## Calculated work function and density of states near the Fermi level across films with (001) faces

We computed work function and density of states near the Fermi level with LDA in VASP for 18 films with (001) faces, and the table gives the results. The structures used here had already been relaxed with PBEsol.

<table>
<tr><th>crystal</th><th>crystal structure</th><th>film</th><th>work function (eV)</th><th>DOS within 0.2 eV of the Fermi level (states/eV per atom)</th></tr>
<tr><td>NiS2(001)</td><td>Pa-3</td><td>11.0 Å</td><td>5.2</td><td>0.670</td></tr>
<tr><td>Pd4Se(001)</td><td>P-42_1c</td><td>5.6 Å</td><td>5.2</td><td>0.826</td></tr>
<tr><td>NbPSe(001)</td><td>Immm</td><td>6.2 Å</td><td>5.1</td><td>0.537</td></tr>
<tr><td>MnB(001)</td><td>Pnma</td><td>8.1 Å</td><td>5.1</td><td>0.784</td></tr>
<tr><td>Pt2SiGe(001)</td><td>P2_1/c</td><td>7.3 Å</td><td>5.1</td><td>0.360</td></tr>
<tr><td>NbS2(001)</td><td>rutile</td><td>8.2 Å</td><td>5.0</td><td>0.545</td></tr>
<tr><td>PdSi(001)</td><td>Pnma</td><td>15.2 Å</td><td>4.9</td><td>0.380</td></tr>
<tr><td>RhGe(001)</td><td>P2_13</td><td>12.1 Å</td><td>4.8</td><td>0.505</td></tr>
<tr><td>NiPdSiGe(001)</td><td>P2_1/m</td><td>6.0 Å</td><td>4.7</td><td>0.530</td></tr>
<tr><td>ScAs(001)</td><td>–</td><td>14 Å, Sc at the surface</td><td>4.6</td><td>0.141</td></tr>
<tr><td>MgAl2Cu(001)</td><td>Cmcm</td><td>14.1 Å</td><td>4.4</td><td>0.379</td></tr>
<tr><td>AlAu(001)</td><td>Pnma</td><td>6.3 Å</td><td>4.4</td><td>0.345</td></tr>
<tr><td>Ta2Mo5(001)</td><td>–</td><td>11 Å, Ta at the surface</td><td>4.3</td><td>0.979</td></tr>
<tr><td>MoGe2(001)</td><td>Pnma</td><td>17.1 Å</td><td>4.2</td><td>0.317</td></tr>
<tr><td>HfC(001)</td><td>rock salt</td><td>6.9 Å</td><td>4.2</td><td>0.176</td></tr>
<tr><td>Al3Fe4(001)</td><td>–</td><td>10 Å, Al at the surface</td><td>3.9</td><td>0.844</td></tr>
<tr><td>LaMg2Ni(001)</td><td>Cmcm</td><td>12.4 Å</td><td>3.4</td><td>0.555</td></tr>
<tr><td>Zr2N(001)</td><td>rutile</td><td>6.6 Å</td><td>3.3</td><td>0.962</td></tr>
</table>

The density of states near the Fermi level runs from 0.141 states/eV per atom for ScAs(001) up to 0.979 states/eV per atom for Ta2Mo5(001). There is no obvious pattern linking the density of states near the Fermi level to the work function in these results.